### Data set of mean nearest-neighbour distances for crystals of space group I-42m

For 10 crystals of space group I-42m, the table reports the mean nearest-neighbour distances. These are calculated values: MACE 0.3.16 was used with MACE-MPA-0 throughout. The column with the mean atomic mass is derived from the formula of each crystal rather than calculated.

<table>
<tr><th>crystal</th><th>mean nearest-neighbour distance (Å)</th><th>mean atomic mass (u)</th></tr>
<tr><td>In2CdSe4</td><td>2.6562</td><td>94</td></tr>
<tr><td>ZnAu2GeS4</td><td>2.3566</td><td>83</td></tr>
<tr><td>V2FeCoNi6Pd6</td><td>2.6079</td><td>75</td></tr>
<tr><td>Al4GeSb2Te</td><td>2.5690</td><td>69</td></tr>
<tr><td>HfSn3O8</td><td>2.0385</td><td>55</td></tr>
<tr><td>KLaZr2O6</td><td>2.2225</td><td>46</td></tr>
<tr><td>Cu2PS4</td><td>2.1329</td><td>41</td></tr>
<tr><td>HfTi3O8</td><td>1.9035</td><td>38</td></tr>
<tr><td>LaScAl2O6</td><td>1.9898</td><td>33</td></tr>
<tr><td>SrTiAl2O6</td><td>1.9764</td><td>29</td></tr>
</table>

The mean nearest-neighbour distance and the mean atomic mass tend to go together in this table: a larger mean nearest-neighbour distance usually comes with a higher mean atomic mass. Not every pair follows the trend. V2FeCoNi6Pd6, whose mean nearest-neighbour distance is larger than that of ZnAu2GeS4 (2.6079 Å versus 2.3566 Å), has a mean atomic mass of 75 u, which is lower than the 83 u found for ZnAu2GeS4. Of all crystals in the table, In2CdSe4 has the largest mean nearest-neighbour distance (2.6562 Å) and HfTi3O8 the smallest (1.9035 Å).